Below are the elastic constant C44, shear modulus and mean nearest-neighbour distance of 13 crystals that contain zinc. They were calculated with PET-MAD-S 1.6+D3(BJ). The program was UPET 0.3.1. Not every crystal here has necessarily been made. The calculations cannot tell us which ones can be. Some exist only on paper.

| crystal | C44 (GPa) | shear modulus (GPa) | mean nearest-neighbour distance (Å) |
|---|---|---|---|
| MgZn3I8 (P-3m1) | 6.2 | 11 | 2.846 |
| ZnCd2Cl6 (P-3m1) | 7.0 | 11 | 2.581 |
| Rb2BaZnF6 (P4/mmm) | 6.1 | 16 | 2.336 |
| ZnInAsSe (R3m) | 22.6 | 25 | 2.482 |
| Zn3Te2Se (I-4m2) | 36.2 | 27 | 2.547 |
| Zn5Te3Se2 (R3m) | 24.2 | 27 | 2.524 |
| Zn2TeS (P3m1) | 23.2 | 28 | 2.405 |
| MgZn4SeS4 (R3m) | 22.4 | 28 | 2.352 |
| MgZn4Se2S3 (R3m) | 23.5 | 29 | 2.356 |
| ZnSe (R3m) | 24.5 | 29 | 2.439 |
| Zn2SeS (P-4m2) | 44.1 | 32 | 2.363 |
| Rb2CaZnF6 (P4/mmm) | 26.1 | 32 | 2.245 |
| ZnSiN2 (R3m) | 83.0 | 100 | 1.771 |

In most cases, the crystal with the higher elastic constant C44 also has the higher shear modulus. Zn3Te2Se and MgZn4Se2S3 go against this tendency. The elastic constant C44 of Zn3Te2Se is higher, at 36.2 GPa against 23.5 GPa. Yet its shear modulus is lower, at 27 GPa against 29 GPa.